**Calculated elastic constant C12 and Debye temperature of crystals that contain beryllium**

In the table, 11 crystals that contain beryllium are given with their elastic constant C12 and Debye temperature, which were obtained from PET-OMAD-S calculations in UPET. It should be kept in mind that some of these crystals exist only on paper. Calculations of this kind do not establish whether they can be made.

| crystal | structure | C12 (GPa) | elastic Debye temperature (K) |
|---|---|---|---|
| Zn4BeTe5 | I-4m2 | 21.21 | 234 |
| Be2HgTe2Se | I-4m2 | 27.64 | 238 |
| ZnBeS2 | P-4m2 | 33.19 | 472 |
| La2Be3P4 | P-6m2 | 33.25 | 346 |
| BeCd2Se3 | P3m1 | 40.09 | 215 |
| Zn3BeSeS3 | P3m1 | 55.00 | 368 |
| Be2GeSnP4 | I-4 | 55.77 | 456 |
| ScBe5 | P6/mmm | 57.13 | 950 |
| BeCu | CsCl type | 119.20 | 514 |
| BePd | CsCl type | 142.21 | 415 |
| BeO | zinc blende | 149.46 | 1189 |

For BeO, a Debye temperature of 1189 K is calculated, which is the highest in the table. The lowest Debye temperature is that of BeCd2Se3, 215 K. A tendency can be seen for the elastic constant C12 to be higher in crystals whose Debye temperature is higher.

An exception is found for ZnBeS2 and Zn3BeSeS3: the Debye temperature of ZnBeS2 is higher (472 K against 368 K), yet its elastic constant C12 is lower (33.19 GPa against 55.00 GPa). The tendency is also broken by Be2HgTe2Se and BeCd2Se3. With 238 K, the Debye temperature of Be2HgTe2Se is higher than the 215 K of BeCd2Se3, whereas its elastic constant C12 of 27.64 GPa is lower than the 40.09 GPa of BeCd2Se3. The mean Debye temperature is 274 K for the 3 crystals that contain selenium and 572 K for all others.